## Drude plasma energy and volume per atom for a set of crystals with the antifluorite structure

Listed below are the Drude plasma energy and volume per atom of 8 crystals with the antifluorite structure. All values were obtained from PBE calculations in VASP.

```
crystal  Drude plasma energy (eV)  volume per atom (Å³)
Ir2P                         7.58                 14.56
Al2Pd                        8.26                 17.50
Al2Pt                        7.87                 17.50
Ga2Pt                        7.94                 18.09
Ga2Au                        7.50                 19.90
In2Pt                        7.55                 22.65
In2Cd                        7.28                 28.66
Mg2Bi                        5.67                 30.27
```

Crystals with a larger volume per atom tend to have a lower Drude plasma energy, although not without exception. One deviation concerns Ga2Pt and Ir2P: with 18.09 Å³ against 14.56 Å³, Ga2Pt has the larger volume per atom, yet its Drude plasma energy, 7.94 eV, is higher than the 7.58 eV of Ir2P. For Al2Pt 17.50 Å³, Ga2Pt 18.09 Å³, In2Pt 22.65 Å³, the volume per atom grows with each step down the group of the exchanged element.